Here we summarize PBEsol calculations in VASP of the lattice parameter c and density for 6 crystals of space group C2/c that contain arsenic. The mean atomic mass is included for reference and follows from the formula, not from any calculation.

| crystal | c (Å) | density (g/cm³) | mean atomic mass (u) |
|---|---|---|---|
| AsO2 | 5.0645 | 5.6 | 36 |
| NiAs2 | 5.9346 | 6.8 | 70 |
| PtAs2 | 6.1638 | 9.7 | 115 |
| PdAs2 | 6.2040 | 7.3 | 85 |
| TaAsO5 | 7.5306 | 5.8 | 48 |
| Cd2As3I | 7.9650 | 6.1 | 96 |

The density spans from 5.6 g/cm³ for AsO2 to 9.7 g/cm³ for PtAs2. On the whole, a higher density goes with a higher mean atomic mass, but not in every case.

Compare NiAs2 and Cd2As3I. The density is higher for NiAs2 (6.8 g/cm³ against 6.1 g/cm³), but the mean atomic mass of NiAs2 is lower (70 u against 96 u), contrary to the trend. Although Cd2As3I has heavier atoms than NiAs2, its density is lower. This is because its volume per atom is larger, 26.28 Å³ compared with 17.06 Å³. Along NiAs2 6.8 g/cm³, PdAs2 7.3 g/cm³, PtAs2 9.7 g/cm³, where one element moves down its group and the rest stays the same, the density goes up at every step.